## Calculated density and volume per atom of crystals that contain antimony

The table holds calculated density and volume per atom of 14 crystals that contain antimony. Method: PBE. Program: VASP 6.6.1. The mean atomic mass is not a calculated result. It follows from the formula.

<table>
<tr><th>crystal</th><th>structure</th><th>density (g/cm³)</th><th>volume per atom (Å³)</th><th>mean atomic mass (u)</th></tr>
<tr><td>SrSb2H</td><td>Pmmm</td><td>3.68</td><td>37.5</td><td>83.0</td></tr>
<tr><td>AlGa3Sb2</td><td>P6/mmm</td><td>3.74</td><td>35.5</td><td>79.9</td></tr>
<tr><td>NbSnSb3</td><td>R-3m</td><td>5.55</td><td>34.5</td><td>115.4</td></tr>
<tr><td>GeSb2Te4</td><td>R-3m</td><td>6.12</td><td>32.0</td><td>118.1</td></tr>
<tr><td>Sb2Te4O</td><td>R-3m</td><td>6.69</td><td>27.3</td><td>110.0</td></tr>
<tr><td>ReSb2</td><td>CdI2 type</td><td>8.91</td><td>26.7</td><td>143.2</td></tr>
<tr><td>ReSb2</td><td>P4/mmm</td><td>9.29</td><td>25.6</td><td>143.2</td></tr>
<tr><td>Ga4SbAs3</td><td>P-43m</td><td>5.12</td><td>25.3</td><td>78.2</td></tr>
<tr><td>ScSbS3</td><td>P4mm</td><td>3.51</td><td>24.9</td><td>52.6</td></tr>
<tr><td>Al2GaSb3</td><td>P-4m2</td><td>5.78</td><td>23.4</td><td>81.5</td></tr>
<tr><td>Al4BSbP2</td><td>Pmn2_1</td><td>3.00</td><td>20.9</td><td>37.8</td></tr>
<tr><td>InSbO2</td><td>P6/mmm</td><td>5.42</td><td>20.6</td><td>67.1</td></tr>
<tr><td>Sb2P3H</td><td>P6/mmm</td><td>4.56</td><td>20.5</td><td>56.2</td></tr>
<tr><td>AlGeSbH2</td><td>I-4m2</td><td>4.86</td><td>15.3</td><td>44.7</td></tr>
</table>

Sorted by mean atomic mass, the crystals show a mostly rising volume per atom. A crystal with a higher mean atomic mass usually has a larger volume per atom. ReSb2 (P4/mmm) does not follow this. Its mean atomic mass is higher than that of AlGa3Sb2, 143.2 u against 79.9 u. Yet its volume per atom is smaller: 25.6 Å³ against 35.5 Å³. The volume per atom is largest for SrSb2H (37.5 Å³) and smallest for AlGeSbH2 (15.3 Å³).

The volumes here come from PBE. They are usually slightly larger than measured, and the densities slightly lower.